Calculations with PBE in VASP give the band gap and formation energy shown here. The set holds 10 crystals of 5 elements. The mean atomic mass is not a calculated result. It follows from the formula.

```
crystal         structure  band gap (eV)  mean atomic mass (u)  formation energy (eV/atom)
MgZn3Cd8Pd2Pt2       Fmm2            0.0                   108                     -0.2082
TiAl2GaSb2As2        Pmm2            0.0                    71                     -0.1699
AlGa3In4Sb4As4        R3m            0.0                    93                     -0.2112
Li2Hg2Sn2Sb3As       Fmm2            0.0                   109                     -0.1142
Ni3Pd2PtIr2Si4         Pm            0.0                    90                     -0.5580
ScAl4Ga2InN8         I4mm            0.3                    32                     -0.6877
Al2Ga4Sb2AsP3          Cm            0.4                    62                     -0.3119
Cs2AgAuI3Cl3         Fmm2            0.9                   106                     -0.9724
KNaTaNbO6           F-43m            1.8                    43                     -2.5968
NaLiMg2V2O8          Amm2            3.5                    22                     -2.4935
```

Of all the crystals here, Li2Hg2Sn2Sb3As has the highest formation energy. Its value is -0.1142 eV/atom. The lowest formation energy is that of KNaTaNbO6, -2.5968 eV/atom. Crystals with a larger band gap mostly have a lower formation energy. The trend is not strict. Al2Ga4Sb2AsP3 goes against this. Its band gap is larger than that of Ni3Pd2PtIr2Si4, 0.4 eV against 0.0 eV. Yet its formation energy is higher: -0.3119 eV/atom against -0.5580 eV/atom. The 4 crystals that contain arsenic have a mean formation energy of -0.2018 eV/atom. The others average -1.2528 eV/atom.